# Computed density of states near the Fermi level and maximum shift of a host atom of boron interstitials

The table below holds calculated values of density of states near the Fermi level and maximum shift of a host atom for 9 boron interstitials. All of them come from PBEsol runs in the unnamed code.

| crystal | crystal structure | defect | DOS within 0.4 eV of the Fermi level (states/eV per atom) | max. shift of a host atom (Å) |
|---|---|---|---|---|
| ZrH2 | I4/mmm | B interstitial, cell of 25 atoms | 0.26 | 0.09 |
| ZrAs | P6_3/mmc | B interstitial, cell of 33 atoms | 0.41 | 0.12 |
| Zr2InC | P6_3/mmc | B interstitial, cell of 33 atoms | 0.34 | 0.14 |
| LiHg3 | P6_3/mmc | B interstitial, +1.2% biaxial strain in the (0001) plane, cell of 25 atoms | 0.30 | 0.15 |
| Zr5Al2C3 | R-3m | B interstitial, cell of 31 atoms | 0.30 | 0.22 |
| ThNi2 | cubic Laves | B interstitial, cell of 25 atoms | 0.92 | 0.39 |
| Be | hcp | B interstitial, cell of 73 atoms | 0.08 | 0.44 |
| ZrHfCN | P4/mmm | B interstitial, cell of 33 atoms | 0.25 | 0.45 |
| PdTe2 | CdI2 type | B interstitial, cell of 28 atoms | 0.48 | 1.62 |

The density of states near the Fermi level peaks at 0.92 states/eV per atom for the B interstitial in ThNi2 and bottoms out at 0.08 states/eV per atom for the B interstitial in Be. Across these crystals, the maximum shift of a host atom does not follow the density of states near the Fermi level in any clear way.